We calculated the lattice parameter a and density of 17 crystals of the CsCl type with PBE, using VASP, and collected the results in the table. Mean atomic masses were taken from the formulas, not from the calculations.

```
crystal  a (Å)  density (g/cm³)  mean atomic mass (u)
HfRu      3.24             13.6                139.78
TaBe      3.00             11.8                 94.98
ScPt      3.31             11.0                120.02
CsOs      3.75             10.2                161.57
NbTe      3.43              9.1                110.25
FeCo      2.85              8.3                 57.39
GdB       3.24              8.2                 84.03
CaTa      3.67              7.4                110.51
BTe       3.23              6.8                 69.20
ZnC       2.76              6.1                 38.70
CdBr      3.77              6.0                 96.16
CuP       3.02              5.7                 47.26
LaSc      3.94              5.0                 91.93
TiB       2.79              4.5                 29.34
CaNb      3.68              4.5                 66.49
BP        2.73              3.4                 20.89
NaB       3.14              1.8                 16.90
```

LaSc has the largest lattice parameter a, 3.94 Å, and BP the smallest, 2.73 Å. In most cases a crystal with a higher mean atomic mass than another also has a larger lattice parameter a. Not every pair follows this. For HfRu and LaSc the mean atomic mass is 139.78 u and 91.93 u, and the lattice parameter a is 3.24 Å and 3.94 Å, so HfRu has the higher mean atomic mass but the smaller lattice parameter a. The same happens with TaBe and CaNb: the mean atomic mass of TaBe is higher (94.98 u against 66.49 u), but its lattice parameter a of 3.00 Å is smaller than the 3.68 Å of CaNb. TaBe and CdBr have nearly the same mean atomic mass (94.98 u and 96.16 u), but their lattice parameter a differs clearly: 3.00 Å against 3.77 Å.